### Crystals that contain manganese: minimum direct gap and maximum atomic spin moment

The table lists the minimum direct gap and maximum atomic spin moment of 8 crystals that contain manganese. All values were calculated with rSCAN in VASP 6.6.1. PBE was used for the preceding structure relaxation.

```
crystal	minimum direct gap (eV)	max. spin moment of an atom (μB)
CaMn2As2 (P-3m1)	1.109	4.028
Mn2InCuTe4 (I-42m)	1.224	4.275
NaMn2InTe4 (I-42m)	2.023	4.310
Mn2InAgTe4 (I-42m)	1.551	4.292
RbKMn2F6 (Fm-3m)	3.721	4.581
Mn2TeSe (P-6m2)	1.155	4.247
LiMn2InTe4 (I-42m)	2.015	4.303
BaMnSbF (P4/nmm)	1.096	4.089
```

Where the maximum atomic spin moment is larger, the minimum direct gap is mostly larger too. BaMnSbF and CaMn2As2 do not fit the tendency. The maximum atomic spin moment is 4.089 μB for BaMnSbF and 4.028 μB for CaMn2As2. The minimum direct gap is 1.096 eV for BaMnSbF and 1.109 eV for CaMn2As2, so the minimum direct gap of BaMnSbF is smaller.